We calculated the surface energy, work function and mean nearest-neighbour distance of 8 films with (0001) faces using r2SCAN as implemented in GPAW 26.7.0. The table below collects the values.

```
crystal      crystal structure    film  surface energy (J/m²)  work function (eV)  mean nearest-neighbour distance (Å)
B(0001)                   R-3m   8.3 Å                   3.76                4.93                                1.713
Te(0001)                P3_121   8.0 Å                   0.57                4.68                                2.658
Hf(0001)                   hcp  10.0 Å                   1.93                4.49                                2.994
WSi2(0001)              P6_222  11.0 Å                   2.02                4.22                                2.497
NbSi2(0001)             P6_222  13.1 Å                   2.39                4.04                                2.572
Al(0001)              P6_3/mmc   6.9 Å                   0.87                3.96                                2.822
Zr3Al(0001)           P6_3/mmc   7.5 Å                   1.84                3.92                                2.992
Li(0001)                   hcp  20.0 Å                   0.50                3.23                                3.029
```

At one end of the range was B(0001), with a surface energy of 3.76 J/m². At the other was Li(0001), with 0.50 J/m². Crystals with a larger mean nearest-neighbour distance mostly had a lower surface energy.

Not every pair followed this tendency. Hf(0001) had the larger mean nearest-neighbour distance (2.994 Å against 2.658 Å for Te(0001)), yet its surface energy was higher: 1.93 J/m² against 0.57 J/m². Similar mean nearest-neighbour distances did not mean similar surface energies: Hf(0001) and Li(0001) had 2.994 Å and 3.029 Å, but 1.93 J/m² and 0.50 J/m².